The formation energy and volume per atom shown for these 10 crystals of space group P4/mbm are calculated values, obtained with MACE-MPA-0 in MACE. No calculation is behind the mean atomic mass. The formula of each crystal determines it.

| crystal | mean atomic mass (u) | formation energy (eV/atom) | volume per atom (Å³) |
|---|---|---|---|
| SrZrO3 | 45.37 | -3.39 | 14.44 |
| MnW2B2 | 88.85 | -0.42 | 10.46 |
| MnCr2B2 | 36.11 | -0.47 | 8.83 |
| LiNbO3 | 29.57 | -2.53 | 11.83 |
| MnMo2B2 | 53.69 | -0.45 | 10.49 |
| NbRuPb2O6 | 70.44 | -1.68 | 13.54 |
| SrNbO3 | 45.70 | -2.92 | 13.46 |
| NaTaO3 | 50.39 | -2.81 | 12.30 |
| PbTiO3 | 60.61 | -2.43 | 12.56 |
| NiPdB | 58.64 | -0.15 | 10.49 |

- Where the volume per atom is larger, the formation energy is usually lower.
- One pair that goes against it is NbRuPb2O6 and NaTaO3. Although NbRuPb2O6 has the larger volume per atom, 13.54 Å³ compared with 12.30 Å³, its formation energy of -1.68 eV/atom is higher than the -2.81 eV/atom of NaTaO3.
- Replacing one element, step by step, by the one below it in the same group raises the formation energy throughout: MnCr2B2 -0.47 eV/atom, MnMo2B2 -0.45 eV/atom, MnW2B2 -0.42 eV/atom.